The values of minimum direct gaps below were calculated, not measured. They cover 20 crystals that contain sulfur and were obtained with G0W0@PBE in VASP. The crystal structures were relaxed beforehand with PBE. No calculation was needed for the mean atomic mass. The formula gives it.

| crystal | structure | minimum direct gap (eV) | mean atomic mass (u) |
|---|---|---|---|
| GeSnS2 | R3m | 0.4 | 63.86 |
| Zn4TeSeS2 | P3m1 | 1.0 | 66.53 |
| Hf2P2S | P-3m1 | 1.0 | 90.20 |
| HfTiS4 | P-4m2 | 1.1 | 59.10 |
| ZnCd2SeS2 | P3m1 | 1.3 | 72.22 |
| Cd2SeS | P-4m2 | 1.3 | 83.96 |
| Ag3SI | R3 | 1.3 | 96.51 |
| NaSbSeS | R3m | 1.7 | 63.95 |
| Cu3AuSO | R3m | 1.8 | 72.61 |
| ZnCd2S3 | P3m1 | 1.9 | 64.40 |
| CdS | rock salt | 2.2 | 72.23 |
| BeCd2SeS2 | P3m1 | 2.4 | 62.82 |
| Y3BePS4 | P-43m | 2.7 | 48.33 |
| Be2TeS | P-4m2 | 2.7 | 44.42 |
| KLiSO | P3m1 | 2.7 | 23.52 |
| NaLiS2 | P6_3/mmc | 2.8 | 23.51 |
| Li3PSe2S2 | Fmm2 | 3.4 | 34.23 |
| K3SI | R3 | 3.5 | 55.25 |
| SrMgS2 | R-3m | 4.3 | 44.01 |
| CaS | zinc blende | 5.2 | 36.07 |

For the minimum direct gap, GeSnS2 marks the low end of the table and CaS the high end. Sorting by the minimum direct gap roughly sorts the crystals by the mean atomic mass in reverse.

CdS and HfTiS4 go against the tendency. The minimum direct gap is larger for CdS, at 2.2 eV against 1.1 eV. Its mean atomic mass is still higher, at 72.23 u against 59.10 u. A further exception is Cu3AuSO compared with GeSnS2. The minimum direct gap of Cu3AuSO is larger: 1.8 eV versus 0.4 eV. Its mean atomic mass is still higher: 72.61 u versus 63.86 u.